Minimum optical phonon frequency and formation energy across crystals that contain indium

Table below has 13 crystals that contain indium. Columns: minimum optical phonon frequency and formation energy. All values calculated with PET-OMat-S in UPET 0.3.1.

| crystal | min. optical phonon at Γ (cm⁻¹) | formation energy (eV/atom) |
|---|---|---|
| YIn3Si2 (P6/mmm) | -46 | 0.1723 |
| Ga2InN3 (I4/mmm) | -156 | 0.1313 |
| In2NiCu2Au (P-6m2) | -55 | 0.0396 |
| Zr2HfIn (Heusler) | 102 | -0.0452 |
| AlIn2AsN2 (P3m1) | 32 | -0.1033 |
| In8Sb5As3 (Pm) | 32 | -0.1457 |
| GaIn6As6P (R3m) | 26 | -0.2242 |
| In4As3P (P3m1) | 36 | -0.2252 |
| InP (wurtzite) | 53 | -0.2300 |
| MgTiIn2N4 (P-6m2) | 85 | -0.4277 |
| Ta4AlInC2 (P-6m2) | 55 | -0.4853 |
| Y2InPdSn4 (P4/mmm) | 46 | -0.5629 |
| Al3InN4 (P3m1) | 99 | -0.9995 |

Largest value of formation energy is for YIn3Si2 (0.1723 eV/atom). Smallest is for Al3InN4 (-0.9995 eV/atom). Where the formation energy is higher, the minimum optical phonon frequency is mostly lower. Zr2HfIn and Y2InPdSn4 go against this. Formation energy: -0.0452 eV/atom for Zr2HfIn, -0.5629 eV/atom for Y2InPdSn4. Minimum optical phonon frequency: 102 cm⁻¹ for Zr2HfIn, 46 cm⁻¹ for Y2InPdSn4. So Zr2HfIn has the higher formation energy but the higher minimum optical phonon frequency. 3 crystals contain aluminium. Their mean formation energy is -0.5294 eV/atom. The others average -0.1518 eV/atom.

Negative values in the phonon table are imaginary frequencies. The structure is not stable in this form.